We calculated the work function and density of states near the Fermi level of 12 films with (001) faces that contain silicon with r2SCAN+rVV10, using VASP, and collected the results in the table below. Prior to these calculations, the structures were relaxed with r2SCAN.

\begin{tabular}{lrrrr}
\hline
crystal & crystal structure & film & work function (eV) & DOS within 0.2 eV of the Fermi level (states/eV per atom) \\
\hline
PtSi(001) & Pnma & 11.8 Å & 4.9 & 0.26 \\
NiSi(001) & P2\_13 & 8.9 Å & 4.9 & 0.28 \\
TiTa2Si3Ge3(001) & C2 & 6.7 Å & 4.4 & 0.84 \\
TiIrSi2(001) & P2\_1/m & 12.0 Å & 5.0 & 0.51 \\
CrMoSi2(001) & P2\_1 & 9.4 Å & 4.0 & 0.67 \\
YbSi(001) & Cmcm & 5.8 Å & 3.6 & 1.05 \\
TiSi2(001) & Cmcm & 7.1 Å & 4.6 & 0.42 \\
Co3Ni2Si10(001) & C2/m & 8.0 Å & 5.2 & 0.47 \\
HfSi(001) & Pnma & 10.4 Å & 4.1 & 0.57 \\
TiSi(001) & Pnma & 9.9 Å & 4.2 & 0.77 \\
ZrSi(001) & Pnma & 10.6 Å & 4.0 & 0.64 \\
TiSiGe(001) & P2/c & 8.4 Å & 4.4 & 0.61 \\
\hline
\end{tabular}

Crystals with a larger work function mostly showed a lower density of states near the Fermi level. One deviation concerned TiTa2Si3Ge3(001) and ZrSi(001). Although TiTa2Si3Ge3(001) had the larger work function, with 4.4 eV against 4.0 eV, its density of states near the Fermi level (0.84 states/eV per atom) was higher than that of ZrSi(001) (0.64 states/eV per atom). A second deviation was observed for Co3Ni2Si10(001), whose work function of 5.2 eV exceeded the 4.9 eV of PtSi(001), and whose density of states near the Fermi level of 0.47 states/eV per atom was nonetheless higher than that of PtSi(001) (0.26 states/eV per atom).